Elastic constant C33, elastic constant C12 and Poisson's ratio of crystals of three elements

Consider the 8 crystals of three elements in the table below, whose elastic constant C33, elastic constant C12 and Poisson's ratio have been obtained from PET-OMAD-S calculations run in UPET. Note that the column for the mean atomic mass comes from the formula alone and not from the calculations.

| crystal | C33 (GPa) | mean atomic mass (u) | C12 (GPa) | Poisson's ratio |
|---|---|---|---|---|
| AlB12C2 (R-3m) | 529 | 12.0 | 113.4 | 0.15 |
| Al2InPt (P-3m1) | 187 | 91.0 | 49.1 | 0.34 |
| Ti2AlRu (P4/mmm) | 172 | 55.9 | 132.8 | 0.35 |
| Li2NbF6 (P-31m) | 98 | 24.5 | 32.6 | 0.27 |
| SrSb2O6 (P-31m) | 94 | 47.5 | 103.1 | 0.29 |
| ZnGa2Se4 (I-4) | 70 | 74.4 | 27.4 | 0.23 |
| MgCd2Te3 (P3m1) | 61 | 105.3 | 30.6 | 0.36 |
| KMgBi (P4/nmm) | 31 | 90.8 | 9.4 | 0.24 |

The elastic constant C33 is highest for AlB12C2, at 529 GPa, and lowest for KMgBi, at 31 GPa. There is a general tendency for the elastic constant C33 to be higher in crystals whose elastic constant C12 is higher, even if not every pair follows it. A case that runs against it is Ti2AlRu, whose elastic constant C12 of 132.8 GPa exceeds the 113.4 GPa of AlB12C2, while its elastic constant C33 of 172 GPa is lower than the value for AlB12C2, 529 GPa.